Each of the 11 crystals of space group R3m that contain carbon below appears with its basal-plane product of resistivity and mean free path and density. The values come from calculations with PBE in VASP.

| crystal | basal-plane product of resistivity and mean free path (×10⁻¹⁶ Ω m²) | density (g/cm³) |
|---|---|---|
| TaNbCN | 6.95 | 11.2 |
| VWCN | 6.99 | 10.9 |
| CrWMoC2 | 7.80 | 10.8 |
| HfNbCN | 7.84 | 10.7 |
| TiVC | 9.94 | 5.1 |
| VWPC | 10.94 | 9.5 |
| HfTiC | 11.31 | 8.9 |
| TiWMoC2 | 11.63 | 9.9 |
| ZrCrCN | 12.38 | 6.5 |
| ZrTiC | 12.60 | 5.5 |
| HfVMoC2 | 16.77 | 9.5 |

The density and the basal-plane product of resistivity and mean free path mostly move in opposite directions in this table. HfVMoC2 and TiVC run against this trend: HfVMoC2 has the higher density (9.5 g/cm³ against 5.1 g/cm³), yet its basal-plane product of resistivity and mean free path is larger, 16.77 ×10⁻¹⁶ Ω m² against 9.94 ×10⁻¹⁶ Ω m².

Of the crystals in the table, 4 contain titanium. Their mean density is 7.3 g/cm³, against 9.9 g/cm³ for the remainder. At the top of the range in density stands TaNbCN with 11.2 g/cm³. At the bottom stands TiVC with 5.1 g/cm³.